# Crystals that contain oxygen compared by maximum atomic spin moment and band gap

For 8 crystals that contain oxygen, the table gives maximum atomic spin moment and band gap as calculated with PBEsol in CP2K. All structures come from an earlier relaxation with LDA, a different method. Mean atomic masses are taken from the formula and are not results of the calculations.

<table>
<tr><th>crystal</th><th>structure</th><th>max. spin moment of an atom (μB)</th><th>band gap (eV)</th><th>mean atomic mass (u)</th></tr>
<tr><td>NaCrO2</td><td>C2/m</td><td>2.933</td><td>1.7</td><td>26.7</td></tr>
<tr><td>LiCrO2</td><td>C2/m</td><td>2.834</td><td>1.4</td><td>22.7</td></tr>
<tr><td>HfTiMn2O6</td><td>R3</td><td>4.493</td><td>0.8</td><td>43.2</td></tr>
<tr><td>CrAuO2</td><td>C2/m</td><td>2.885</td><td>0.5</td><td>70.2</td></tr>
<tr><td>BaMgVO4</td><td>I4mm</td><td>0.770</td><td>0.0</td><td>39.5</td></tr>
<tr><td>BaCaVO4</td><td>I4mm</td><td>0.840</td><td>0.0</td><td>41.8</td></tr>
<tr><td>CuSnO3</td><td>R-3</td><td>0.622</td><td>0.0</td><td>46.1</td></tr>
<tr><td>BaVCdO4</td><td>I4mm</td><td>0.840</td><td>0.0</td><td>52.1</td></tr>
</table>

As a rule, a larger maximum atomic spin moment goes with a larger band gap in this table. Against the trend, the band gap of HfTiMn2O6 (0.8 eV) is smaller than that of NaCrO2 (1.7 eV), even though the maximum atomic spin moment of HfTiMn2O6 is larger, 4.493 μB against 2.933 μB. With a maximum atomic spin moment of 2.834 μB and 2.885 μB, LiCrO2 and CrAuO2 are close, but their band gap differs clearly, 1.4 eV against 0.5 eV.